### On the change in volume per atom, distance to the site's neighbours and maximum gap near the Fermi level of point defects in crystals that contain oxygen

The following table contains the change in volume per atom, distance to the site's neighbours and maximum gap near the Fermi level of 7 point defects in crystals that contain oxygen. These values were obtained by calculation with HSE06, run in the unnamed plane-wave code.

```
crystal  crystal structure                      defect  change in volume (%)  mean distance to neighbours (Å)  max. gap near the Fermi level (eV)
MgAl2O4               Cmcm                     4.17% S                   4.5                            2.187                                6.10
SrWO4               I4_1/a                      10% Lu                  -2.4                            2.398                                5.57
SiO2                  Ibam                    4.17% Se                   4.8                            2.216                                5.44
Sr2TiO4             I4/mmm                    2.78% Se                   2.5                            2.535                                3.02
TiO2              P4_2/mnm  Se-doped, cell of 48 atoms                   4.2                            2.420                                2.57
YVO4                I4_1/a  Se-doped, cell of 24 atoms                   6.7                            2.278                                2.46
Ca3SiO                Imma                     8.33% S                   2.9                            2.581                                0.73
```

A smaller maximum gap near the Fermi level was usually found in the crystals whose distance to the site's neighbours was larger. Compared with Se-doped YVO4, Sr2TiO4 with 2.78% Se had a larger distance to the site's neighbours, 2.535 Å against 2.278 Å, and yet a larger maximum gap near the Fermi level, 3.02 eV against 2.46 eV, contrary to the tendency. Of the crystals in the table, Ca3SiO with 8.33% S had the largest distance to the site's neighbours, at 2.581 Å, and MgAl2O4 with 4.17% S the smallest, at 2.187 Å.